Minimum optical phonon frequency and minimum direct gap calculated for crystals of three elements

The table gives the minimum optical phonon frequency and minimum direct gap calculated for 12 crystals of three elements. The calculations were performed with Quantum ESPRESSO 7.5 at the PBE level.

```
crystal	min. optical phonon at Γ (cm⁻¹)	minimum direct gap (eV)
Zn3CdF8 (Pm-3m)	-188	3.1
Ag2BrCl (R-3m)	17	0.8
Li4AgCl5 (I4/mmm)	29	3.8
YCuO2 (P6_3/mmc)	39	2.7
MgBeSe2 (P6_3mc)	40	2.6
NaTaO3 (Pnma)	56	2.7
Li4SO (P-43m)	63	3.0
Zr3TiO8 (I-42m)	94	3.5
RbNaF2 (R-3m)	95	5.6
SiGeS4 (I-4)	99	2.5
CsMgF3 (cubic perovskite)	141	6.7
SiGe3O8 (P2)	187	2.2
```

Of all entries, CsMgF3 shows the largest minimum direct gap (6.7 eV) and Ag2BrCl the smallest (0.8 eV). The minimum direct gap does not vary in any systematic way with the minimum optical phonon frequency for these crystals. For the 3 crystals that contain fluorine, the minimum direct gap averages 5.1 eV, against 2.6 eV for all other entries.

The phonon frequencies are given in the table, with imaginary frequencies shown as negative values. The appearance of an imaginary frequency indicates that the structure is not stable in this form.